Computed volume per atom and density for a set of crystals of space group Cm

The table lists the volume per atom and density of 13 crystals of space group Cm, calculated with r2SCAN in VASP.

| crystal | volume per atom (Å³) | density (g/cm³) |
|---|---|---|
| ScInC3N6 | 11.6 | 3.7 |
| Si5Ge7 | 21.6 | 4.2 |
| Al4InSb5 | 30.6 | 4.5 |
| Al3Ga3Sb2As4 | 24.8 | 4.6 |
| Mg2SiGeSn2O10 | 11.5 | 4.9 |
| Zn2SnTe2Se | 30.1 | 5.4 |
| Si2Ge2PbC | 19.6 | 6.0 |
| MgCdHgO3 | 15.1 | 7.1 |
| Hg5PbSe3S3 | 29.0 | 7.4 |
| ZrCu | 17.4 | 7.4 |
| Hg2SeS | 27.9 | 7.6 |
| InAuSn | 24.5 | 9.7 |
| Pt3W2Ge | 15.2 | 18.6 |

Within this set, the density and the volume per atom vary largely independently of each other. Density is given by the ratio of mean atomic mass to volume per atom, and with u and Å³ as units a factor of 1.6605 yields g/cm³. Among the 3 crystals that contain selenium, the volume per atom averages 29.0 Å³. Among the remaining crystals it averages 19.2 Å³.